# Calculated values of band gaps for crystals that contain magnesium

For 9 crystals that contain magnesium, the band gaps were calculated with PBE using Quantum ESPRESSO, and the results are given in the table. It should be kept in mind that the mean atomic mass follows from the formula and is not a calculated result.

```
crystal     structure  band gap (eV)  mean atomic mass (u)
MgI2O6           P2_1          3.494                    42
CaMgO2          Fd-3m          4.002                    24
Mg2CdHg3O6       P3m1          0.000                    72
Mg2ZnO3        I4/mmm          2.276                    27
MgVHg6          P-6m2          0.000                   160
Mg2Zn3O5         C2/m          1.643                    32
MgCuSn2H6        Amm2          0.000                    33
Mg2ZnAu3         R-3m          0.000                   117
Mg2PbSeS2        P3m1          1.572                    66
```

- Averaged over the 5 crystals that contain oxygen, the band gap is 2.283 eV. For the other crystals, the average is 0.393 eV.
- In most cases, the mean atomic mass is lower where the band gap is larger.
- Counter to the trend, MgI2O6 shows a mean atomic mass of 42 u, which is higher than the 32 u found for Mg2Zn3O5, even though MgI2O6 has the larger band gap (3.494 eV against 1.643 eV).